Calculated distance to the site's neighbours and change in volume per atom of point defects in crystals that contain oxygen

The table lists the distance to the site's neighbours and change in volume per atom of 8 point defects in crystals that contain oxygen. All values were calculated with PET-OMAD-S in UPET 0.3.1.

```
crystal    crystal structure                                          defect  mean distance to neighbours (Å)  change in volume (%)
BaTi2As2O             P4/mmm                      Na-doped, cell of 24 atoms                           3.7707                  -1.0
HfSiSn2O8               Cmm2                      Ga-doped, cell of 48 atoms                           2.0264                  -0.9
HfO2                P4_2/nmc  25% F, +0.5% biaxial strain in the (001) plane                           2.2553                  -0.9
MgZn4O5                I-4m2                                        12.5% Al                           1.8046                  -0.2
WO3                  P-42_1m                                         4.17% F                           2.0039                   0.0
BiVO4                 I4_1/a                      Zr-doped, cell of 24 atoms                           1.9876                   1.8
Ba3Zr2O7              I4/mmm                                        14.3% Cl                           2.6300                   8.8
GeO2                  rutile                                          25% Pb                           2.1101                  12.4
```

We see no clear link between the distance to the site's neighbours and the change in volume per atom here.